Calculated with PBE in GPAW 26.7.0: lattice parameter a and Fermi velocity of 11 crystals of space group P4/mmm that contain platinum.

| crystal | a (Å) | mean Fermi velocity (×10⁵ m/s) |
|---|---|---|
| TiAgPt2 | 4.067 | 2.158 |
| Fe2PdPt | 2.721 | 4.638 |
| MnFePt2 | 2.806 | 4.436 |
| CdPtS2 | 3.706 | 8.690 |
| Al2CuPt | 3.125 | 7.847 |
| HgPt | 3.036 | 10.661 |
| AlCuPt2 | 4.001 | 5.897 |
| FePt | 2.726 | 4.995 |
| CuPt | 2.763 | 4.088 |
| Al2PtIr | 2.898 | 8.664 |
| Al2PtRh | 3.127 | 5.788 |

No clear link between lattice parameter a and Fermi velocity appears here. Of all entries, HgPt shows the highest Fermi velocity (10.661 ×10⁵ m/s) and TiAgPt2 the lowest (2.158 ×10⁵ m/s).